# Data brief: density of states near the Fermi level and maximum shift of a host atom of point defects in crystals that contain rhenium

Below are density of states near the Fermi level and maximum shift of a host atom of 15 point defects in crystals that contain rhenium. None of the values is measured. They were computed in VASP 6.6.1 with PBEsol.

\begin{tabular}{lrrrr}
\hline
crystal & crystal structure & defect & DOS within 0.4 eV of the Fermi level (states/eV per atom) & max. shift of a host atom (Å) \\
\hline
Re7B3 & P6\_3mc & Re interstitial, cell of 41 atoms & 0.5 & 2.25 \\
Hf2IrRe & Heusler & O interstitial, cell of 33 atoms & 0.3 & 0.38 \\
AlRe2B2 & Cmmm & C interstitial, cell of 26 atoms & 0.3 & 0.27 \\
Re2N & P6\_3/mmc & B interstitial, cell of 25 atoms & 0.4 & 0.15 \\
ScTaZnRe & F-43m & Sc-on-Re antisite, cell of 32 atoms & 0.7 & 0.14 \\
Hf9Re4O3 & P6\_3/mmc & Re interstitial, cell of 33 atoms & 0.6 & 0.11 \\
Ba2ReWO6 & Fm-3m & Ba vacancy, cell of 29 atoms & 0.4 & 0.11 \\
NbReSi & P-62m & Si vacancy (6-fold site), cell of 26 atoms & 0.4 & 0.10 \\
ReMoTe2S2 & Imm2 & Te-on-S antisite (next to 2 Mo and 1 Re), cell of 24 atoms & 0.4 & 0.05 \\
Ru3Re & P6\_3/mmc & Ru vacancy, cell of 23 atoms & 0.8 & 0.05 \\
Re2W & P-3m1 & H interstitial, cell of 25 atoms & 0.8 & 0.04 \\
ReB2 & P6\_3/mmc & H interstitial, cell of 25 atoms & 0.2 & 0.03 \\
ReW2O9 & Cmmm & Re-on-W antisite, cell of 24 atoms & 0.3 & 0.03 \\
Re2C & P6\_3/mmc & C vacancy, cell of 23 atoms & 0.4 & 0.03 \\
Re3MoO12 & P4/mmm & Mo-on-Re antisite (site 2 of 2), cell of 32 atoms & 0.2 & 0.01 \\
\hline
\end{tabular}

There is no clear pattern between the maximum shift of a host atom and the density of states near the Fermi level in this data. Split the table by whether the crystals contain boron. The 3 that do average 0.85 Å in maximum shift of a host atom. The rest average 0.10 Å.